Effective hole mass and band gap of crystals of space group Cm from calculation

Using vdW-DF in SIESTA, we calculated the effective hole mass and band gap of 6 crystals of space group Cm, which the table below summarizes. The crystal structures had been relaxed with PBEsol before these calculations. The mean atomic mass is not a calculated result but follows directly from the chemical formula. Calculations of this kind do not show whether all of these crystals can be made, and some exist only on paper.

```
crystal    hole mass (mₑ)  mean atomic mass (u)  band gap (eV)
Si3Ge3SnC            0.20                 54.11           0.38
Ga4Te2SeS            0.27                 80.64           0.54
Zn4CdO5              0.39                 45.39           0.73
SiGeSn2N4            0.62                 49.27           0.77
MgGe2SnN4            0.86                 43.04           0.93
Hg4Te2SeS            1.27                146.07           1.14
```

Sorted by band gap, the crystals appear in exactly the same order as when sorted by effective hole mass. The effective hole mass spans from 0.20 mₑ for Si3Ge3SnC to 1.27 mₑ for Hg4Te2SeS.